Density and mean nearest-neighbour distance in a set of crystals of space group Pm

We consider 10 crystals of space group Pm. Their density and mean nearest-neighbour distance were calculated with VASP at the PBEsol level and are listed below. Of the quantities listed, only the mean atomic mass is obtained from the formula rather than from the calculations.

```
crystal       mean atomic mass (u)  density (g/cm³)  mean nearest-neighbour distance (Å)
TiV3O8                          27            2.887                                1.790
Rb3NaLi4O4                      31            3.266                                2.150
GaIn5Sb3As2P                    99            5.514                                2.620
GaInSb2                        107            5.629                                2.706
Ba2SrTi3O9                      43            5.807                                2.068
Co3NiSi3Ge                      49            6.886                                2.269
Pb8Te3SeS4                     140            8.111                                3.023
HfTiN                           80            9.825                                2.122
Pd2Pt2Si3Ge                     95           10.485                                2.440
Ag5Pt3                         141           14.675                                2.773
```

Of the crystals listed, Pb8Te3SeS4 has the largest mean nearest-neighbour distance, 3.023 Å, and TiV3O8 the smallest, 1.790 Å. In general, a larger mean nearest-neighbour distance goes together with a higher mean atomic mass. Not every pair follows this pattern. For Rb3NaLi4O4 the mean nearest-neighbour distance is 2.150 Å and for Ba2SrTi3O9 it is 2.068 Å, so Rb3NaLi4O4 has the larger mean nearest-neighbour distance, yet the mean atomic mass of Rb3NaLi4O4, 31 u, is lower than the 43 u of Ba2SrTi3O9. Rb3NaLi4O4 (mean nearest-neighbour distance 2.150 Å, mean atomic mass 31 u) and HfTiN (mean nearest-neighbour distance 2.122 Å, mean atomic mass 80 u) agree closely in the first property and differ clearly in the second.

Calculations such as these say nothing about whether each crystal can be made, and some of the crystals exist only on paper.